Density, volume per atom and formation energy across crystals that contain yttrium, calculated values

The density, volume per atom and formation energy of 8 crystals that contain yttrium are tabulated below. I obtained them from calculations with MACE-MPA-0+D3(BJ), carried out in MACE 0.3.16.

| crystal | structure | density (g/cm³) | volume per atom (Å³) | formation energy (eV/atom) |
|---|---|---|---|---|
| Y2O3 | P6/mmm | 3.982 | 18.8 | -3.5337 |
| NaYO2 | R-3m | 4.327 | 13.8 | -3.0162 |
| Y2O3 | R-3c | 5.112 | 14.7 | -3.7464 |
| La2Y2Sc3AlO12 | P-4 | 5.511 | 12.2 | -3.6265 |
| Y3TaO7 | Cmmm | 6.200 | 13.6 | -3.5858 |
| LuY3O6 | R3 | 6.237 | 14.3 | -3.7891 |
| YTaO4 | P-4m2 | 8.080 | 11.4 | -3.2722 |
| PaYO4 | I4_1/amd | 8.215 | 12.9 | -3.9633 |

Sorting the table by density puts most crystals in roughly the reverse order by volume per atom, so a higher density usually means a smaller volume per atom. Not every crystal fits. Compared with La2Y2Sc3AlO12, LuY3O6 has a higher density (6.237 g/cm³ versus 5.511 g/cm³) but a larger volume per atom (14.3 Å³ versus 12.2 Å³). LuY3O6 takes up more volume per atom than La2Y2Sc3AlO12, yet it is denser. Its atoms are heavier on average (54 u against 40 u), and that explains it. Y2O3 (P6/mmm) has the largest volume per atom in the table, at 18.8 Å³, and YTaO4 the smallest volume per atom, at 11.4 Å³.